# Crystals of space group P-3m1 and their computed basal-plane product of resistivity and mean free path, formation energy and density

Here we gather the calculated basal-plane product of resistivity and mean free path, formation energy and density of 10 crystals of space group P-3m1. Every value was obtained with PBEsol using GPAW 26.7.0.

```
crystal   basal-plane product of resistivity and mean free path (×10⁻¹⁶ Ω m²)  formation energy (eV/atom)  density (g/cm³)
HfTaN2                                                                    8.0                     -1.2671            14.35
HfTa2C3                                                                  10.3                     -0.8102            14.04
Nb2W                                                                      6.0                     -0.0467            12.23
Ta2VC3                                                                    8.8                     -0.5830            12.07
ZrHf2C3                                                                  28.6                     -0.9802            10.78
Nb2VC3                                                                    8.6                     -0.5632             7.34
Zr2VC3                                                                   15.7                     -0.7110             6.58
YAl2Ge2                                                                  12.7                     -0.4495             4.69
LaMg2Ge2                                                                 15.4                     -0.4846             4.51
SrAl2Si2                                                                 49.6                     -0.3025             2.96
```

The two ends of the table in basal-plane product of resistivity and mean free path are SrAl2Si2, with 49.6 ×10⁻¹⁶ Ω m², and Nb2W, with 6.0 ×10⁻¹⁶ Ω m², the former having the largest basal-plane product of resistivity and mean free path and the latter the smallest basal-plane product of resistivity and mean free path. On the whole, the density and the basal-plane product of resistivity and mean free path move in opposite directions: where the density is higher, the basal-plane product of resistivity and mean free path is mostly smaller, with some exceptions. Compare ZrHf2C3 with YAl2Ge2: ZrHf2C3 has the higher density, 10.78 g/cm³ against 4.69 g/cm³, while its basal-plane product of resistivity and mean free path of 28.6 ×10⁻¹⁶ Ω m² is larger than the 12.7 ×10⁻¹⁶ Ω m² of YAl2Ge2.